## Computed band gap, effective electron mass and formation energy for crystals that contain magnesium

In VASP, with PBE, the band gap, effective electron mass and formation energy were calculated for 15 crystals that contain magnesium, and the table reports the results.

```
crystal      structure  band gap (eV)  electron mass (mₑ)  formation energy (eV/atom)
Mg6ZnSe7          R-3m            1.0                0.32                     -1.1131
Mg6Te2SeS3        P3m1            1.4                0.23                     -1.1624
MgCdC2S6           R-3            0.9                0.51                     -0.1582
Mg2GeSnN4           Pc            1.7                0.19                     -0.4546
Mg3Zn2CdO6          Pm            1.2                0.23                     -1.9453
MgZn4Cd3Se8       P3m1            0.9                0.09                     -0.7190
Mg3Cd3P4         P-42m            0.3                0.06                     -0.1876
Mg5Te4S         I4/mmm            0.7                0.24                     -0.8866
MgZn3Te4          Pmm2            1.3                0.10                     -0.5571
Mg3B2S6           Pnnm            1.8                0.71                     -0.9323
Mg4Sb2O9         P-3c1            2.7                0.33                     -2.1778
La2MgP2Te        P-6m2            1.3                0.83                     -1.0691
Mg4ZnS5           C2/m            1.9                0.36                     -1.2368
MgCdW2O8            P2            3.1                2.41                     -2.1418
Mg5Te2SeS2       I-4m2            1.9                0.22                     -1.1336
```

The band gap and the formation energy tend to move in opposite directions: crystals with a larger band gap mostly show a lower formation energy. An exception is Mg2GeSnN4 against Mg6ZnSe7: Mg2GeSnN4 has the larger band gap of the two (1.7 eV against 1.0 eV), yet its formation energy of -0.4546 eV/atom is higher than that of Mg6ZnSe7 (-1.1131 eV/atom). Averaged over the 3 crystals that contain oxygen, the formation energy comes to -2.0883 eV/atom. For the others the mean is -0.8009 eV/atom.

Usually, PBE gives band gaps that are smaller than those measured.